This entry covers 9 crystals that contain nitrogen. Their band gaps come from PBE0@PBE calculations run in GPAW 26.7.0. The structures used here come from an earlier relaxation with PBEsol. The mean atomic mass in the table is not a calculated result. It follows directly from the formula.

```json
[
  {"crystal": "GaAl3N4", "structure": "P6_3mc", "band gap (eV)": 5.6, "mean atomic mass (u)": 25.8},
  {"crystal": "AlN", "structure": "zinc blende", "band gap (eV)": 5.2, "mean atomic mass (u)": 20.5},
  {"crystal": "NaNF6", "structure": "Fm-3m", "band gap (eV)": 5.2, "mean atomic mass (u)": 18.9},
  {"crystal": "Al4N3F3", "structure": "C2", "band gap (eV)": 5.1, "mean atomic mass (u)": 20.7},
  {"crystal": "InAlN2", "structure": "R-3m", "band gap (eV)": 3.7, "mean atomic mass (u)": 42.5},
  {"crystal": "Al3P2N", "structure": "Cmc2_1", "band gap (eV)": 3.4, "mean atomic mass (u)": 26.2},
  {"crystal": "ZnSiN2", "structure": "P3m1", "band gap (eV)": 2.9, "mean atomic mass (u)": 30.4},
  {"crystal": "MgMoN2", "structure": "P6_3/mmc", "band gap (eV)": 2.0, "mean atomic mass (u)": 37.1},
  {"crystal": "CsYCdN2", "structure": "P-4m2", "band gap (eV)": 1.8, "mean atomic mass (u)": 72.4}
]
```

In general, where the band gap is larger, the mean atomic mass is lower, with some exceptions. InAlN2 and ZnSiN2 go against this: InAlN2 has a band gap of 3.7 eV and ZnSiN2 one of 2.9 eV, but the mean atomic mass is 42.5 u for InAlN2 and 30.4 u for ZnSiN2, so that of InAlN2 is higher. The largest band gap belongs to GaAl3N4, and the smallest to CsYCdN2.